In this example we look at 6 crystals of space group I-42d that contain nitrogen. For each of them the table gives the lattice parameter c and band gap, all calculated with MS1 using VASP 6.6.1.

| crystal | c (Å) | band gap (eV) |
|---|---|---|
| BeGeN2 | 8.43 | 3.746 |
| MgGeN2 | 8.61 | 3.071 |
| CaTiN2 | 8.01 | 3.039 |
| MgTiN2 | 9.07 | 2.603 |
| TiCdN2 | 9.26 | 2.108 |
| TiZnN2 | 9.19 | 1.955 |

As a rule of thumb for this table, a larger band gap mostly comes with a smaller lattice parameter c, even if not every pair of crystals follows it. We should not expect the rule to hold for every pair. For BeGeN2 and CaTiN2, the band gap values are 3.746 eV and 3.039 eV, so BeGeN2 has the larger one, but the lattice parameter c values are 8.43 Å and 8.01 Å, and the lattice parameter c of BeGeN2 is larger. Reading down the column, we find that the lattice parameter c is largest for TiCdN2, at 9.26 Å, and smallest for CaTiN2, at 8.01 Å.